# Crystals of four elements: volume per atom, density and formation energy

For 14 crystals of four elements, the table gives the volume per atom, density and formation energy that the unnamed code yields at the PBEsol level. The column for mean atomic mass follows directly from each formula and involves no calculation of the crystal.

```json
[
  {"crystal": "Mg2Zn2CdS5 (R3m)", "mean atomic mass (u)": 45.21, "volume per atom (Å³)": 21.6, "density (g/cm³)": 3.5, "formation energy (eV/atom)": -1.01},
  {"crystal": "AlGa3As2P2 (R3m)", "mean atomic mass (u)": 55.99, "volume per atom (Å³)": 21.4, "density (g/cm³)": 4.3, "formation energy (eV/atom)": -0.38},
  {"crystal": "LaNbPb2S6 (Pmm2)", "mean atomic mass (u)": 83.86, "volume per atom (Å³)": 28.6, "density (g/cm³)": 4.9, "formation energy (eV/atom)": -0.89},
  {"crystal": "TiNbAlC (P-3m1)", "mean atomic mass (u)": 44.94, "volume per atom (Å³)": 14.0, "density (g/cm³)": 5.3, "formation energy (eV/atom)": -0.68},
  {"crystal": "HfTi2VSi8 (Cm)", "mean atomic mass (u)": 45.82, "volume per atom (Å³)": 14.1, "density (g/cm³)": 5.4, "formation energy (eV/atom)": -0.58},
  {"crystal": "YSc2GaN4 (I4/mmm)", "mean atomic mass (u)": 38.07, "volume per atom (Å³)": 11.7, "density (g/cm³)": 5.4, "formation energy (eV/atom)": -1.42},
  {"crystal": "AlIn2BSb4 (Cm)", "mean atomic mass (u)": 94.31, "volume per atom (Å³)": 28.4, "density (g/cm³)": 5.5, "formation energy (eV/atom)": 0.19},
  {"crystal": "ZnCd2SnO4 (P3m1)", "mean atomic mass (u)": 59.11, "volume per atom (Å³)": 15.4, "density (g/cm³)": 6.4, "formation energy (eV/atom)": -1.05},
  {"crystal": "ScGeBiTe4 (I-4m2)", "mean atomic mass (u)": 119.57, "volume per atom (Å³)": 30.6, "density (g/cm³)": 6.5, "formation energy (eV/atom)": -0.41},
  {"crystal": "Ba2TiSnO6 (P4/mmm)", "mean atomic mass (u)": 53.72, "volume per atom (Å³)": 13.3, "density (g/cm³)": 6.7, "formation energy (eV/atom)": -2.76},
  {"crystal": "TiMo2SnTe8 (C2/m)", "mean atomic mass (u)": 114.94, "volume per atom (Å³)": 27.7, "density (g/cm³)": 6.9, "formation energy (eV/atom)": -0.23},
  {"crystal": "TiTaNb2C4 (P4mm)", "mean atomic mass (u)": 57.83, "volume per atom (Å³)": 10.7, "density (g/cm³)": 8.9, "formation energy (eV/atom)": -0.74},
  {"crystal": "MnCoRhGe (F-43m)", "mean atomic mass (u)": 72.35, "volume per atom (Å³)": 12.5, "density (g/cm³)": 9.6, "formation energy (eV/atom)": -0.31},
  {"crystal": "La4Pt4Bi3Sb (P-43m)", "mean atomic mass (u)": 173.72, "volume per atom (Å³)": 26.7, "density (g/cm³)": 10.8, "formation energy (eV/atom)": -1.05}
]
```

A higher mean atomic mass tends to go with a larger volume per atom in this set. One exception involves MnCoRhGe and Mg2Zn2CdS5. The mean atomic mass of MnCoRhGe is higher (72.35 u against 45.21 u), but its volume per atom is smaller (12.5 Å³ against 21.6 Å³). The volume per atom reaches its maximum for ScGeBiTe4 (30.6 Å³) and its minimum for TiTaNb2C4 (10.7 Å³).